**Crystals of space group C2 that contain nitrogen compared by volume per atom, effective electron mass and band gap**

Listed here are 6 crystals of space group C2 that contain nitrogen together with their volume per atom, effective electron mass and band gap, each obtained from a PBE calculation in VASP.

| crystal | volume per atom (Å³) | electron mass (mₑ) | band gap (eV) |
|---|---|---|---|
| LiScN2O7 | 10.3 | 1.280 | 2.057 |
| Sc2Al2GaInN6 | 10.6 | 0.550 | 1.754 |
| AlGaN2O8 | 11.1 | 0.641 | 4.200 |
| AlInN2O8 | 11.7 | 0.645 | 3.105 |
| YSc2Ga2InN6 | 11.8 | 0.213 | 1.701 |
| Si2GeSn3N8 | 12.7 | 0.195 | 0.882 |

No crystal here exceeds Si2GeSn3N8 in volume per atom, and none falls below LiScN2O7, whose value of 10.3 Å³ compares with 12.7 Å³ for Si2GeSn3N8. Crystals with a larger volume per atom tend to have a smaller effective electron mass, though the trend is not strict. Not every pair follows it, however. For AlInN2O8 the volume per atom is 11.7 Å³ and for Sc2Al2GaInN6 it is 10.6 Å³, so AlInN2O8 has the larger volume per atom, but its effective electron mass of 0.645 mₑ is larger than the 0.550 mₑ found for Sc2Al2GaInN6. Averaged over the 3 crystals that contain scandium, the volume per atom is 10.9 Å³, against 11.8 Å³ for the rest.